For 12 films that contain selenium, the band gap and ionisation energy were calculated in GPAW with PBE+D3(BJ). The results are tabulated here. Geometries come from an earlier relaxation with PBE.

| crystal | crystal structure | film | band gap (eV) | ionisation energy (eV) |
|---|---|---|---|---|
| Be3Se2S(11-20) | – | 11 Å, S at the surface | 3.1 | 6.032 |
| Mg2SeS(11-20) | P3m1 | 10.3 Å | 2.9 | 6.300 |
| MgZnSe2(11-20) | P3m1 | 8.3 Å | 2.4 | 6.094 |
| Mg2TeSe(10-10) | – | 7 Å, Se at the surface | 1.6 | 5.821 |
| HgCdSe2(11-20) | P3m1 | 6.6 Å | 1.3 | 5.710 |
| Sb4Te3Se3(010) | C2/m | 8.3 Å | 1.1 | 4.794 |
| SnSe2(110) | I-42d | 22.3 Å | 1.1 | 6.119 |
| BiSbSe3(100) | Pnma | 11.6 Å | 1.0 | 5.124 |
| BiSb3Te3Se3(010) | Cm | 8.3 Å | 0.9 | 4.679 |
| InCuSe2(110) | I-42d | 6.2 Å | 0.9 | 4.962 |
| HgSe(110) | zinc blende | 11.1 Å | 0.4 | 5.330 |
| Hg3TeSe2(010) | Imm2 | 13.6 Å | 0.3 | 5.143 |

BiSb3Te3Se3(010) sits at the bottom in ionisation energy with 4.679 eV. Mg2SeS(11-20) sits at the top with 6.300 eV. Where the band gap is larger, the ionisation energy is usually higher too.

Compare Sb4Te3Se3(010) and HgSe(110): band gap 1.1 eV against 0.4 eV, ionisation energy 4.794 eV against 5.330 eV. Despite the larger band gap, Sb4Te3Se3(010) has the lower ionisation energy. The 3 crystals that contain antimony have a mean ionisation energy of 4.866 eV, the others one of 5.723 eV.